This table gives the minimum direct gaps of 20 crystals that contain nitrogen. The figures were calculated, using WC within PySCF. The crystal structures had been relaxed beforehand with a different method, PBEsol. The mean atomic mass is simply read off from the formula of each crystal, not obtained from the calculations.

| crystal | mean atomic mass (u) | minimum direct gap (eV) |
|---|---|---|
| GaAlN2 (P3m1) | 31.18 | 2.8 |
| AlN (zinc blende) | 20.49 | 4.2 |
| ScGaN2 (P-4m2) | 35.67 | 2.7 |
| ScN (P6_3/mmc) | 29.48 | 1.1 |
| ScAl3N4 (P-43m) | 22.74 | 3.6 |
| AlN (rock salt) | 20.49 | 5.5 |
| AlIn3N4 (P-43m) | 53.43 | 0.5 |
| AlBN2 (P-4m2) | 16.45 | 2.9 |
| AlGaIn2N4 (P-42m) | 47.80 | 0.8 |
| Sc3AlN4 (P-43m) | 27.23 | 2.4 |
| GaAl3N4 (Pm) | 25.84 | 3.5 |
| ScInN2 (P3m1) | 46.95 | 1.2 |
| InBN2 (P-4m2) | 38.41 | 0.8 |
| Al2B2PN3 (P3m1) | 18.57 | 1.3 |
| BN (wurtzite) | 12.41 | 8.3 |
| YAl3N4 (P-43m) | 28.23 | 3.1 |
| GaInN2 (P3m1) | 53.14 | 0.2 |
| AlGa7N8 (P-4m2) | 39.19 | 1.9 |
| Ga2B2PN3 (P3m1) | 29.26 | 0.8 |
| ScAlN2 (P-4m2) | 24.99 | 2.8 |

Of the crystals listed, BN has the largest minimum direct gap (8.3 eV) and GaInN2 the smallest (0.2 eV). As a general trend, a crystal with a larger minimum direct gap tends to have a lower mean atomic mass. One case running against this is YAl3N4, whose minimum direct gap (3.1 eV) exceeds that of Al2B2PN3 (1.3 eV) while its mean atomic mass (28.23 u) is higher than that of Al2B2PN3 (18.57 u). Compare also AlGa7N8 with Ga2B2PN3. Of the two, AlGa7N8 has the larger minimum direct gap, 1.9 eV as opposed to 0.8 eV, and yet the higher mean atomic mass, 39.19 u as opposed to 29.26 u. The 5 crystals that contain indium have a mean minimum direct gap of 0.7 eV, the others a mean of 3.1 eV.